### Minimum direct gap and elastic constant C12, computed for crystals of space group R3m

The table below lists minimum direct gap and elastic constant C12 for 10 crystals of space group R3m, all calculated with PBE in the unnamed code.

| crystal | minimum direct gap (eV) | C12 (GPa) |
|---|---|---|
| GaInAsP | 0.16 | 36.07 |
| AlGaSbAs | 0.25 | 31.98 |
| AlIn3As2P2 | 0.28 | 37.21 |
| SnPbTeS | 0.29 | 28.36 |
| GaAlAs2 | 0.68 | 37.64 |
| Al2GaIn2P5 | 0.99 | 43.62 |
| TiZnCS | 1.09 | 46.80 |
| YSc2AlN4 | 1.36 | 120.58 |
| Al2Ga2AsP3 | 1.36 | 45.14 |
| Sc3AlGaN5 | 1.57 | 123.63 |

Crystals with a larger minimum direct gap tend to have a higher elastic constant C12 as well. Compared with GaInAsP, SnPbTeS has a larger minimum direct gap, 0.29 eV against 0.16 eV. Even so, its elastic constant C12 of 28.36 GPa is lower than that of GaInAsP, 36.07 GPa. Averaged over the 5 crystals that contain arsenic, the minimum direct gap is 0.55 eV, against 1.06 eV for the rest. In this set the minimum direct gap is largest for Sc3AlGaN5 (1.57 eV) and smallest for GaInAsP (0.16 eV).